This table gives 10 crystals that contain boron with their longitudinal speed of sound, shear modulus and transverse speed of sound, calculated in VASP with PBEsol.

| crystal | longitudinal speed of sound (km/s) | shear modulus (GPa) | transverse speed of sound (km/s) |
|---|---|---|---|
| B2S3 (P3_121) | 5.2 | 23.59 | 3.24 |
| CuBSeS (P-4) | 6.1 | 58.27 | 3.39 |
| InBO3 (R-3c) | 6.9 | 71.92 | 3.62 |
| B4AsP3 (P-43m) | 10.0 | 153.10 | 6.49 |
| CrB3 (R-3m) | 10.6 | 177.12 | 6.27 |
| RuB2 (Fddd) | 8.6 | 195.62 | 5.02 |
| B2PN (Pmc2_1) | 12.8 | 217.36 | 8.21 |
| Ti2AlB6 (R-3m) | 11.4 | 219.57 | 7.29 |
| Zr2TaB6 (R-3m) | 8.5 | 232.50 | 5.34 |
| Hf3NbB8 (P6/mmm) | 7.6 | 242.98 | 4.85 |

Of all entries, B2PN has the highest longitudinal speed of sound, 12.8 km/s, and B2S3 the lowest longitudinal speed of sound, 5.2 km/s. Transverse speed of sound tends to be higher where longitudinal speed of sound is higher. One exception: the longitudinal speed of sound of CrB3 is higher than that of B4AsP3, 10.6 km/s against 10.0 km/s, yet its transverse speed of sound, 6.27 km/s, is lower than 6.49 km/s.